Band gaps calculated for crystals that contain indium

Using VASP with HSE06, we calculated the band gaps of 15 crystals that contain indium. The table summarizes the values. The structures used here come from an earlier relaxation with r2SCAN. The mean atomic mass column follows from the chemical formula and does not depend on the calculations.

```
crystal              band gap (eV)  mean atomic mass (u)
InAs (rock salt)              0.00                 94.87
In2AsP (P4/mmm)               0.00                 83.88
InN (WC type)                 0.00                 64.41
GaIn4B3Sb8 (P3m1)             0.00                 95.97
Al2In4PN5 (P3m1)              0.00                 51.19
InB4N5 (R3m)                  0.00                 22.81
GaInSb2 (R3m)                 0.16                107.02
GaIn3As4 (P3m1)               0.35                 89.23
In3CuSb2Te2 (P-4m2)           0.48                113.34
Al2GaInSb4 (R3m)              0.81                 90.69
InAgSe2 (I-42d)               0.93                 95.16
Al4InSb4P (I-4)               1.78                 74.08
Ga2InP3 (Cm)                  2.00                 57.86
Al4GaIn3N8 (Cm)               2.06                 39.64
Al3InP4 (P-4m2)               2.25                 39.96
```

Two crystals with nearly equal mean atomic mass are GaIn4B3Sb8 (95.97 u) and InAgSe2 (95.16 u). Their band gap still differs clearly: 0.00 eV for GaIn4B3Sb8, 0.93 eV for InAgSe2. There is no clear connection between the mean atomic mass and the band gap of these crystals. The mean band gap is 1.38 eV for the 5 crystals that contain aluminium, and 0.39 eV for all the others.